We calculated the band gaps of 6 crystals that contain indium. The method was HSE06+D3(BJ)-ATM, and the program was the unnamed code. We did not relax the structures again. They had been relaxed with r2SCAN before. The mean atomic mass comes from the formula alone, not from the calculations.

```
crystal	structure	band gap (eV)	mean atomic mass (u)
GaInTe3	R32	0.00	113.5
GaInSe3	R32	0.00	84.3
GaIn4P5	R3m	1.29	68.4
GaInS3	R32	1.33	56.1
GaInO3	R32	3.37	46.5
GaInO3	C2/m	3.17	46.5
```

In most cases, a crystal with a larger band gap has a lower mean atomic mass. This is a tendency, not a law.